Calculations with PBEsol in the unnamed plane-wave code have now been completed for 14 crystals that contain oxygen, and the table presents the resulting minimum optical phonon frequency, band gap and density. It should be stated that the mean atomic mass follows from the formula alone and is not a calculated quantity.

```
crystal	structure	min. optical phonon at Γ (cm⁻¹)	band gap (eV)	density (g/cm³)	mean atomic mass (u)
Ti3GeO8	Pmmm	-79.4	1.42	4.70	28.7
Sc2AlInO6	P-6m2	-130.2	2.48	4.68	32.8
BaPd4O8	R-3m	-143.8	0.00	5.63	53.2
CdCu2SiO4	Ama2	-32.3	0.00	5.80	41.4
CaSnO3	cubic perovskite	-143.0	1.71	5.29	41.4
Sr2ScBiO6	C2/c	-87.7	1.93	6.37	52.5
KLaTiO4	P4/nmm	60.6	2.44	4.93	41.4
SiGeO4	Pmn2_1	177.8	2.90	5.28	27.5
SiGePb2O8	Cmm2	74.1	0.00	7.98	53.6
SnO2	C2/m	84.1	1.06	5.91	50.2
LuZr2AlO7	Imma	-276.8	1.03	6.32	45.1
CuPdO2	R-3m	152.3	0.00	7.68	50.5
Mg2CdHg3O6	C2/m	64.6	1.39	8.36	71.6
AlBO3	R-3c	312.0	5.80	3.59	17.2
```

Where the band gap is larger, the mean atomic mass is usually lower. Sr2ScBiO6 and CdCu2SiO4 form an exception: the larger band gap belongs to Sr2ScBiO6 (1.93 eV, compared with 0.00 eV), whereas its mean atomic mass (52.5 u) is higher than that of CdCu2SiO4 (41.4 u). Likewise, Mg2CdHg3O6 has a larger band gap than CuPdO2 (1.39 eV and 0.00 eV, respectively), while the mean atomic mass of Mg2CdHg3O6, 71.6 u, is higher than the value of 50.5 u found for CuPdO2. Taking separately the 3 crystals that contain aluminium, one obtains a mean band gap of 3.10 eV. The other crystals give a mean of 1.17 eV. It is generally the case that PBEsol gives band gaps smaller than those measured. As is customary, imaginary phonon frequencies are reported in the table as negative numbers. Their occurrence indicates that this form of the structure is not stable. Whether every one of these crystals can be prepared is not shown by calculations of this kind, and some exist only on paper.